## Computed maximum gap near the Fermi level and defect formation energy of point defects in crystals that contain indium

Calculations with PBEsol in Quantum ESPRESSO supply the maximum gap near the Fermi level and defect formation energy of 11 point defects in crystals that contain indium, and the table collects the results.

| crystal | crystal structure | defect | max. gap near the Fermi level (eV) | defect formation energy (eV) |
|---|---|---|---|---|
| ScAl2InN4 | P3m1 | Sc-on-Al antisite (site 2 of 2), cell of 32 atoms | 1.59 | −0.83 |
| AlIn3O6 | R3 | Li interstitial, cell of 41 atoms | 1.72 | −0.26 |
| AlGaIn2O6 | P-6m2 | Li interstitial, cell of 31 atoms | 1.70 | 0.43 |
| Al5In3N8 | P3m1 | N vacancy (site 2 of 8), cell of 47 atoms | 0.71 | 0.95 |
| AlInCu2O4 | R-3m | Cu vacancy, cell of 31 atoms | 1.11 | 1.17 |
| Ga2In4Se5S | – | Se vacancy (site 4 of 5), sheet, cell of 35 atoms | 0.89 | 1.99 |
| InP | zinc blende | P interstitial, cell of 33 atoms | 0.53 | 3.55 |
| Sc2GaInO6 | P-3m1 | Ga-on-Sc antisite, cell of 30 atoms | 2.11 | 3.71 |
| AlGa6InN8 | Pm | N vacancy (site 8 of 8), cell of 31 atoms | 1.52 | 4.04 |
| MgAlInO4 | Imma | O vacancy (next to 2 Al, 1 In and 1 Mg), cell of 27 atoms | 2.01 | 5.14 |
| ScInCu2O4 | P-3m1 | In-on-Sc antisite, cell of 32 atoms | 0.77 | 5.27 |

Comparing the defect formation energy with the maximum gap near the Fermi level across the table, we find no consistent pattern connecting them. If we separate out the 7 crystals that contain aluminium, their mean defect formation energy is 1.52 eV, while the others average 3.63 eV. The defects considered here are neutral, and their energies refer to atoms exchanged with the pure elements.